Table of crystals of two elements with volume per atom, maximum zone-centre phonon frequency without LO shift, Young's modulus and elastic constant C11

9 crystals of two elements, each with its volume per atom, maximum zone-centre phonon frequency without LO shift, Young's modulus and elastic constant C11. The numbers come from my MACE-MPA-0 calculations in MACE.

| crystal | volume per atom (Å³) | max. phonon at Γ, no LO shift (cm⁻¹) | Young's modulus (GPa) | C11 (GPa) |
|---|---|---|---|---|
| NbRu3 (Cu3Au type) | 15.1 | 157.86 | 260.5 | 343 |
| CuIr (P-3m1) | 13.5 | 227.25 | 243.6 | 427 |
| Ni3Pd (R-3m) | 12.2 | 272.03 | 226.5 | 335 |
| MnW3 (Pm-3n) | 14.8 | 144.93 | 195.7 | 277 |
| Pd2Pt3 (R-3m) | 15.5 | 188.85 | 160.1 | 324 |
| V13Ni3 (P4/mmm) | 12.9 | 268.92 | 154.9 | 262 |
| AlFe3 (Cu3Au type) | 11.8 | 310.95 | 119.8 | 173 |
| VGa2 (P6_222) | 15.0 | 228.10 | 116.3 | 200 |
| ScN (zinc blende) | 14.7 | 441.61 | 111.4 | 175 |

- A larger volume per atom tends to go with a lower maximum zone-centre phonon frequency without LO shift, though not in every case.
- Compare Pd2Pt3 and MnW3. The volume per atom of Pd2Pt3 is larger (15.5 Å³ against 14.8 Å³), but its maximum zone-centre phonon frequency without LO shift, 188.85 cm⁻¹, is higher than that of MnW3, 144.93 cm⁻¹.
- The volume per atom hardly differs between MnW3 (14.8 Å³) and ScN (14.7 Å³). The maximum zone-centre phonon frequency without LO shift does: 144.93 cm⁻¹ against 441.61 cm⁻¹.
- Of all entries, ScN has the highest maximum zone-centre phonon frequency without LO shift (441.61 cm⁻¹) and MnW3 the lowest (144.93 cm⁻¹).